### Comparing crystals that contain oxygen by effective electron mass and volume per atom

Using r2SCAN in the unnamed plane-wave code, we calculated the effective electron mass and volume per atom of 9 crystals that contain oxygen, and the results are collected in the table below. The figure for mean atomic mass is no product of the calculations: the formula fixes it.

```
crystal    structure  electron mass (mₑ)  volume per atom (Å³)  mean atomic mass (u)
BeSO4          F-43m                 0.7                  14.8                    18
MgZrAl2O6        R32                 0.8                   9.4                    27
Zn2SiO4         Pbam                 0.3                   9.1                    32
Sr3Nb2O8        R-3m                 0.4                  15.7                    44
Ag2SO4          Fddd                 0.5                  13.7                    45
Ca2PtO4         Pbam                 1.0                  12.5                    48
K2PbO3          Cmcm                 0.5                  18.8                    56
BaSrIn2O5         Cc                 0.3                  16.3                    59
Ba2TaBiO6      Fm-3m                 0.8                  15.9                    76
```

In this table, the volume per atom does not rise or fall in any consistent way with the effective electron mass.